# Crystals of space group P3m1 that contain sulfur compared by effective electron mass, effective hole mass and mean nearest-neighbour distance

The table below lists the effective electron mass, effective hole mass and mean nearest-neighbour distance of 6 crystals of space group P3m1 that contain sulfur. I calculate all values with PBE in GPAW 26.7.0.

<table>
<tr><th>crystal</th><th>electron mass (mₑ)</th><th>hole mass (mₑ)</th><th>mean nearest-neighbour distance (Å)</th></tr>
<tr><td>MgCd5Se3S3</td><td>0.11</td><td>0.33</td><td>2.5690</td></tr>
<tr><td>BeCd2SeS2</td><td>0.15</td><td>0.37</td><td>2.3579</td></tr>
<tr><td>GePb2SeS2</td><td>0.21</td><td>0.18</td><td>2.8354</td></tr>
<tr><td>NaLiAl2S4</td><td>0.29</td><td>1.03</td><td>2.2815</td></tr>
<tr><td>Zn5PbS6</td><td>0.98</td><td>0.56</td><td>2.3946</td></tr>
<tr><td>MnZn4S5</td><td>2.42</td><td>0.64</td><td>2.3641</td></tr>
</table>

NaLiAl2S4 has the smallest mean nearest-neighbour distance, 2.2815 Å, and GePb2SeS2 the largest, 2.8354 Å. Crystals with a larger effective hole mass mostly have a smaller mean nearest-neighbour distance, though not without exception. Compare Zn5PbS6 with BeCd2SeS2. The effective hole mass is 0.56 mₑ for Zn5PbS6 and 0.37 mₑ for BeCd2SeS2. The mean nearest-neighbour distance is 2.3946 Å and 2.3579 Å. So Zn5PbS6 has the larger effective hole mass and yet the larger mean nearest-neighbour distance.